This memo reports mean nearest-neighbour distance and surface energy for 12 films with (11-20) faces. All values come from LDA calculations in GPAW.

| crystal | crystal structure | film | mean nearest-neighbour distance (Å) | surface energy (J/m²) |
|---|---|---|---|---|
| ZrB2(11-20) | P6/mmm | 6.3 Å | 1.973 | 4.0 |
| BaSi2(11-20) | P6/mmm | 8.1 Å | 2.704 | 0.6 |
| PtTe2(11-20) | CdI2 type | 8.1 Å | 2.583 | 1.0 |
| MgGeO3(11-20) | R-3 | 4.9 Å | 1.856 | 1.6 |
| TaN(11-20) | WC type | 8.7 Å | 2.126 | 3.6 |
| Cd2TeSe(11-20) | P3m1 | 6.6 Å | 2.600 | 0.4 |
| Ba2PCl(11-20) | R-3m | 6.8 Å | 3.064 | 0.8 |
| Ga2AsP(11-20) | R3m | 3.9 Å | 2.321 | 0.7 |
| CaBe2As2(11-20) | P-3m1 | 5.7 Å | 2.337 | 0.9 |
| Ge2SnTe2Se(11-20) | P3m1 | 8.3 Å | 2.686 | 0.4 |
| AlP(11-20) | NiAs type | 10.7 Å | 2.424 | 1.1 |
| Pb3SeS2(11-20) | P-3m1 | 8.4 Å | 2.720 | 0.4 |

Ba2PCl(11-20) has the largest mean nearest-neighbour distance in the table, at 3.064 Å, and MgGeO3(11-20) the smallest, at 1.856 Å. Crystals with a higher surface energy mostly have a smaller mean nearest-neighbour distance. The trend fails for Ba2PCl(11-20) against Cd2TeSe(11-20): Ba2PCl(11-20) leads in surface energy (0.8 J/m² against 0.4 J/m²), but its mean nearest-neighbour distance is larger (3.064 Å against 2.600 Å).